Below we give the band gaps for 9 crystals of space group R-3m, as calculated with PW91 in GPAW. All calculations use structures that we first relax with PBEsol. The mean atomic mass does not come from the calculations but follows directly from the formula.

| crystal | mean atomic mass (u) | band gap (eV) |
|---|---|---|
| LuSF | 75.3 | 2.3 |
| LuOF | 70.0 | 3.6 |
| Pb2TeS | 143.5 | 0.4 |
| FeNi | 57.3 | 0.0 |
| Sb | 121.8 | 0.0 |
| Ni4CuAuSn2 | 91.6 | 0.0 |
| LuSeF | 91.0 | 1.6 |
| TiMo3 | 83.9 | 0.0 |
| LuTeF | 107.2 | 0.3 |

The entries do not reveal a consistent dependence of the band gap on the mean atomic mass. Although the mean atomic mass of Ni4CuAuSn2 (91.6 u) is close to that of LuSeF (91.0 u), their band gap differs clearly, at 0.0 eV and 1.6 eV.